# Data set on crystals that contain tellurium, with density, mean nearest-neighbour distance and minimum direct gap

The values below were calculated, not measured. They cover density, mean nearest-neighbour distance and minimum direct gap for 9 crystals that contain tellurium and were obtained with PBE in GPAW 26.7.0.

| crystal | density (g/cm³) | mean nearest-neighbour distance (Å) | minimum direct gap (eV) |
|---|---|---|---|
| Zn3Cd3Te4Se2 (P3m1) | 5.46 | 2.65 | 0.213 |
| YTeF (P4/nmm) | 6.28 | 2.72 | 0.547 |
| HgPbTeS (P3m1) | 6.58 | 2.80 | 0.386 |
| In4Te2SeS (Cm) | 5.58 | 2.81 | 0.561 |
| BiSbTe3 (C2) | 6.65 | 2.93 | 0.489 |
| MgPbTeSe (R3m) | 6.48 | 2.95 | 0.925 |
| MgPb2TeSe2 (P-3m1) | 7.03 | 3.00 | 0.803 |
| CdPb2Te3 (P-3m1) | 7.67 | 3.17 | 0.789 |
| NaBiTe2 (R-3m) | 6.03 | 3.20 | 1.287 |

At the top of the range in mean nearest-neighbour distance stood NaBiTe2 with 3.20 Å, and at the bottom Zn3Cd3Te4Se2 with 2.65 Å. In most pairs of crystals, the one with the larger mean nearest-neighbour distance also had the larger minimum direct gap. CdPb2Te3 and MgPbTeSe did not fit the tendency. CdPb2Te3 had the larger mean nearest-neighbour distance, 3.17 Å against 2.95 Å, and still the smaller minimum direct gap, 0.789 eV against 0.925 eV. A similar mean nearest-neighbour distance (2.93 Å for BiSbTe3, 2.95 Å for MgPbTeSe) did not mean a similar minimum direct gap, which came out as 0.489 eV and 0.925 eV.

Whether every crystal listed here can actually be made was not established by these calculations. Some are known only as calculated structures.